Calculated here with PBEsol in VASP: formation energy and mean nearest-neighbour distance of 11 crystals of space group R32 that contain molybdenum, one row per crystal. For reference, the mean atomic mass is read off the formula rather than calculated.

| crystal | mean atomic mass (u) | formation energy (eV/atom) | mean nearest-neighbour distance (Å) |
|---|---|---|---|
| Ru5Mo3 | 99.15 | 0.130 | 2.49 |
| Co5Mo3 | 72.81 | 0.091 | 2.34 |
| W5Mo3 | 150.88 | 0.088 | 2.59 |
| Nb3Al2Mo3 | 77.57 | -0.229 | 2.58 |
| Zr3Mo3Si2 | 77.21 | -0.337 | 2.61 |
| Mo3P2C | 60.30 | -0.399 | 2.33 |
| Mo3As2P | 78.11 | -0.427 | 2.49 |
| CrMo2N3 | 47.65 | -0.630 | 2.07 |
| AlMo2N3 | 43.48 | -0.672 | 2.08 |
| Ta2MoN3 | 83.31 | -1.089 | 2.19 |
| NaLiMo2O6 | 31.78 | -2.122 | 2.00 |

Set side by side, mean nearest-neighbour distance and formation energy mostly move in the same direction, a larger mean nearest-neighbour distance going with a higher formation energy. Compared with Ru5Mo3, Zr3Mo3Si2 has a larger mean nearest-neighbour distance, 2.61 Å against 2.49 Å, and nevertheless a lower formation energy, -0.337 eV/atom against 0.130 eV/atom. Zr3Mo3Si2 has the largest mean nearest-neighbour distance of the set, 2.61 Å, while the smallest mean nearest-neighbour distance is that of NaLiMo2O6, 2.00 Å.